# Net spin moment per atom and work function of films with (11-20) faces

Each row of the table is one of 8 films with (11-20) faces. The columns hold net spin moment per atom and work function. These were obtained from calculations with PBE in SIESTA. The calculations start from structures that had already been relaxed with PBEsol.

| crystal | crystal structure | film | net moment per atom (μB) | work function (eV) |
|---|---|---|---|---|
| TiCrSe2(11-20) | P-3m1 | 7.1 Å | 1.02 | 4.114 |
| MnSb(11-20) | NiAs type | 8.0 Å | 1.63 | 4.126 |
| Co2Ni2Pt(11-20) | R3m | 7.7 Å | 1.07 | 4.242 |
| CoRh(11-20) | R-3m | 9.1 Å | 1.23 | 4.115 |
| NiCu3(11-20) | R-3m | 7.5 Å | 0.09 | 4.164 |
| CrAgS2(11-20) | R3m | 3.5 Å | 0.75 | 4.841 |
| Mn3Cd2Te5(11-20) | R3m | 6.8 Å | 1.48 | 4.660 |
| MnNiSb2(11-20) | – | 8 Å, Ni at the surface | 0.60 | 4.600 |

For MnSb(11-20), the net spin moment per atom is 1.63 μB. No other crystal in the table reaches this value. At the other end, NiCu3(11-20) has the smallest net spin moment per atom, 0.09 μB. No clear tendency links the net spin moment per atom to the work function in these data.